# Crystals that contain rubidium: calculated maximum zone-centre phonon frequency without LO shift, band gap and effective hole mass

The values below are maximum zone-centre phonon frequency without LO shift, band gap and effective hole mass of 10 crystals that contain rubidium, computed with LDA as implemented in VASP. Mean atomic masses are taken from the formulas, while all other values are calculated.

```
crystal     structure  mean atomic mass (u)  max. phonon at Γ, no LO shift (cm⁻¹)  band gap (eV)  hole mass (mₑ)
RbYTe2           R-3m                   107                                   182           1.02            0.30
Rb2Te        P6_3/mmc                   100                                   116           1.43            0.42
Cs2RbTaSe8      I-42m                    97                                   297           0.47            1.04
RbKPb2O3         R-3m                    84                                   669           1.37            0.25
RbKIBr            R3m                    83                                   130           3.66            1.09
Rb3ICl2         P-6m2                    76                                   165           3.23            1.20
Cs2RbBiF6       Fm-3m                    67                                   491           4.51            1.21
RbLaO2           R-3m                    64                                   421           3.17            1.13
RbKSn2O3         R-3m                    59                                   719           0.82            0.16
RbKGe2O3         R-3m                    45                                   733           1.08            0.22
```

Of all entries, Cs2RbBiF6 has the largest band gap, 4.51 eV, and Cs2RbTaSe8 the smallest, 0.47 eV. As a tendency, the band gap grows with the effective hole mass across these crystals. Cs2RbTaSe8 has a larger effective hole mass than RbKPb2O3 (1.04 mₑ against 0.25 mₑ), yet its band gap is smaller: 0.47 eV against 1.37 eV. In the series RbKGe2O3 1.08 eV, RbKSn2O3 0.82 eV, RbKPb2O3 1.37 eV, one element moves down its group, but the band gap neither rises nor falls throughout.

Compared with measurement, LDA usually gives smaller band gaps.